# Calculated band gaps of crystals that contain barium

For 14 crystals that contain barium, the band gaps were computed with PBEsol in FLEUR MaX-R8.1, and the results appear in the table. The calculations started from structures that had already been relaxed with r2SCAN. The average atomic mass came from the formula alone, not from the calculations.

```json
[
  {"crystal": "Ba5Se4S", "structure": "Immm", "band gap (eV)": 1.93, "mean atomic mass (u)": 103.5},
  {"crystal": "Ba3Al2Sn2", "structure": "Immm", "band gap (eV)": 0.00, "mean atomic mass (u)": 100.5},
  {"crystal": "Ba2TlPCl2", "structure": "P-6m2", "band gap (eV)": 0.62, "mean atomic mass (u)": 96.8},
  {"crystal": "BaNiCu2", "structure": "R3m", "band gap (eV)": 0.00, "mean atomic mass (u)": 80.8},
  {"crystal": "Ba2TaBiO6", "structure": "C2/m", "band gap (eV)": 2.45, "mean atomic mass (u)": 76.1},
  {"crystal": "Ba3Al2Si2", "structure": "Immm", "band gap (eV)": 0.00, "mean atomic mass (u)": 74.6},
  {"crystal": "Ba3PdO4", "structure": "I4/mmm", "band gap (eV)": 2.01, "mean atomic mass (u)": 72.8},
  {"crystal": "Ba3SrO4", "structure": "Pm-3m", "band gap (eV)": 2.05, "mean atomic mass (u)": 70.5},
  {"crystal": "BaAl2", "structure": "cubic Laves", "band gap (eV)": 0.00, "mean atomic mass (u)": 63.8},
  {"crystal": "Ba2ZrO4", "structure": "I4/mmm", "band gap (eV)": 3.03, "mean atomic mass (u)": 61.4},
  {"crystal": "Ba2HfTiO6", "structure": "Fm-3m", "band gap (eV)": 2.42, "mean atomic mass (u)": 59.7},
  {"crystal": "Ba2ScTaO6", "structure": "Fm-3m", "band gap (eV)": 3.08, "mean atomic mass (u)": 59.7},
  {"crystal": "BaZrO3", "structure": "I4/mcm", "band gap (eV)": 3.14, "mean atomic mass (u)": 55.3},
  {"crystal": "BaHfAl2O6", "structure": "P4/mmm", "band gap (eV)": 2.08, "mean atomic mass (u)": 46.6}
]
```

The mean band gap was 2.53 eV for the 8 crystals that contain oxygen and 0.42 eV for the remainder. Broadly, the crystals with the higher mean atomic masses were those with the smaller band gaps.

A counterexample came from Ba2TaBiO6 and BaAl2: with 76.1 u the mean atomic mass of Ba2TaBiO6 was higher than the 63.8 u of BaAl2, but its band gap of 2.45 eV was larger than 0.00 eV. A similar departure appeared when Ba5Se4S was set beside Ba3Al2Si2. Although the mean atomic mass of Ba5Se4S was higher, at 103.5 u to 74.6 u, its band gap was larger, at 1.93 eV against 0.00 eV. The band gaps here came from PBEsol, which usually underestimates them compared with measurement.